# Surface energy and minimum direct gap for films that contain indium

Here we look at 10 films that contain indium. Their surface energy and minimum direct gap were calculated with PBEsol, using Quantum ESPRESSO 7.5, and are collected in the table.

| crystal | crystal structure | film | surface energy (J/m²) | minimum direct gap (eV) |
|---|---|---|---|---|
| Sc3InN4(11-20) | R-3m | 6.4 Å | 2.358 | 1.1 |
| AlGaInAs3(010) | Imm2 | 8.2 Å | 0.659 | 1.1 |
| ScInN2(010) | Pna2_1 | 10.6 Å | 1.529 | 1.8 |
| GaInN2(11-20) | R3m | 5.0 Å | 1.552 | 0.7 |
| LiInO2(001) | I4_1/amd | 4.6 Å | 0.895 | 1.1 |
| AlIn2Sb3(11-20) | P3m1 | 4.5 Å | 0.408 | 1.3 |
| Al2InSbAs2(100) | Imm2 | 8.4 Å | 0.599 | 1.1 |
| GaInTeS(100) | Pmn2_1 | 8.2 Å | 0.232 | 0.7 |
| InCuTe2(110) | I-42d | 8.7 Å | 0.370 | 0.8 |
| Sc2InN3(001) | Immm | 14.4 Å | 2.772 | 0.3 |

For this set, the surface energy and the minimum direct gap appear to be unrelated. Averaged over the 3 crystals that contain scandium, the surface energy is 2.220 J/m², against 0.674 J/m² for the remaining crystals.